We calculate the gap between filled and empty levels and maximum atomic spin moment of 18 point defects in crystals that contain calcium with r2SCAN, using GPAW, and collect the results below.

| crystal | crystal structure | defect | gap between filled and empty levels (eV) | max. spin moment of an atom (μB) |
|---|---|---|---|---|
| CaCl2 | Pnnm | Se-doped, cell of 24 atoms | 1.31 | 0.37 |
| K2CaC2O6 | R-3m | 25% Sr | 1.27 | 0.12 |
| CaCu2O2 | I4_1/amd | 25% Co | 1.05 | 1.89 |
| CaBr2 | P4_2/mnm | Br vacancy, cell of 23 atoms | 0.88 | 0.03 |
| CaH2 | Pnma | H interstitial, cell of 25 atoms | 0.69 | 0.06 |
| Ca3WO6 | P2_1/c | 8.33% Cl | 0.44 | 0.65 |
| Ca2AsI | P3m1 | 11.1% Sn | 0.41 | 0.20 |
| CaZnF4 | I4_1/a | Cu interstitial, cell of 25 atoms | 0.26 | 0.17 |
| Ca2Br3Cl | Pm | Ag-doped, cell of 24 atoms | 0.22 | 0.33 |
| Ca2PbO4 | Pbam | Pb vacancy, cell of 27 atoms | 0.20 | 0.50 |
| CaWO4 | I4_1/a | Nb-doped, cell of 24 atoms | 0.00 | 0.13 |
| CaClF | P4/nmm | Cs-doped, cell of 24 atoms | 0.00 | 0.14 |
| SrCaOsH6 | F-43m | Re-doped, cell of 36 atoms | 0.00 | 0.77 |
| CaTe2 | Pa-3 | As-doped, cell of 24 atoms | 0.00 | 0.23 |
| CaMgF4 | P4/mmm | Sc-doped, cell of 24 atoms | 0.00 | 0.68 |
| SrCaSi | Pnma | Sr vacancy, cell of 23 atoms | 0.00 | 0.16 |
| CaAs2O6 | P-31m | Ge-doped, cell of 27 atoms | 0.00 | 0.07 |
| Ba3CaRu2O9 | P6_3/mmc | Ba vacancy (site 1 of 2), cell of 29 atoms | 0.00 | 1.26 |

The gap between filled and empty levels gives no useful indication of the maximum atomic spin moment here.